**Mean nearest-neighbour distance, surface energy and work function in films with (100) faces**

Below are mean nearest-neighbour distance, surface energy and work function for 9 films with (100) faces. The values come from r2SCAN calculations run in VASP 6.6.1.

```
crystal         crystal structure    film  mean nearest-neighbour distance (Å)  surface energy (J/m²)  work function (eV)
In(100)                    I4/mmm  15.4 Å                                3.228                  0.418                 3.9
GaSb(100)                   I-4m2   5.5 Å                                2.899                  0.210                 4.5
InPd2(100)                   Pnma   5.6 Å                                2.707                  1.291                 4.4
PdSn(100)                    Pnma  12.3 Å                                2.676                  1.308                 4.5
RhW(100)                     Pmma  11.0 Å                                2.650                  2.639                 4.9
BaPtSi3(100)                 I4mm   6.6 Å                                2.624                  0.891                 3.6
GaAu(100)                    Pnma  12.1 Å                                2.600                  0.929                 4.6
RuMo(100)                      C2  10.5 Å                                2.565                  2.841                 4.3
ZrTiSi3Ge(100)                 C2   6.5 Å                                2.534                  1.639                 4.1
```

The surface energy ranges from 0.210 J/m² for GaSb(100) to 2.841 J/m² for RuMo(100). Mostly, the surface energy is lower in crystals whose mean nearest-neighbour distance is larger. The tendency does not always hold. For InPd2(100), the mean nearest-neighbour distance is larger than for BaPtSi3(100) (2.707 Å against 2.624 Å), and still its surface energy is higher (1.291 J/m² against 0.891 J/m²). Similar mean nearest-neighbour distance does not mean similar surface energy. For PdSn(100) and RhW(100), the mean nearest-neighbour distance is 2.676 Å and 2.650 Å, the surface energy 1.308 J/m² and 2.639 J/m².